The table lists the maximum zone-centre phonon frequency without LO shift, static permittivity and isotopically pure lattice thermal conductivity at 300 K of 10 crystals of space group R-3m, calculated with PBEsol in Quantum ESPRESSO 7.5.

| crystal | max. phonon at Γ, no LO shift (cm⁻¹) | static relative permittivity | lattice thermal conductivity at 300 K, single isotopes (W/(m K)) |
|---|---|---|---|
| B6O | 1146 | 6.40 | 274 |
| B6P | 1055 | 7.92 | 219 |
| B6As | 1016 | 8.16 | 143 |
| Li4NCl | 618 | 9.57 | 3 |
| NaRhO2 | 514 | 10.34 | 37 |
| LiAlO2 | 715 | 11.65 | 24 |
| CdCN2 | 2050 | 12.03 | 6 |
| LaOF | 453 | 14.29 | 7 |
| NaScO2 | 529 | 15.81 | 12 |
| ZnCN2 | 2084 | 16.63 | 5 |

Of all the entries, B6O has the highest isotopically pure lattice thermal conductivity at 300 K, at 274 W/(m K). The lowest isotopically pure lattice thermal conductivity at 300 K, 3 W/(m K), is found for Li4NCl. As a tendency, a higher static permittivity goes with a lower isotopically pure lattice thermal conductivity at 300 K. Compare NaScO2 with Li4NCl: the static permittivity is 15.81 against 9.57, so higher for NaScO2, while the isotopically pure lattice thermal conductivity at 300 K of NaScO2 is higher, 12 W/(m K) against 3 W/(m K). The mean isotopically pure lattice thermal conductivity at 300 K is 212 W/(m K) over the 3 crystals that contain boron and 13 W/(m K) over the remainder.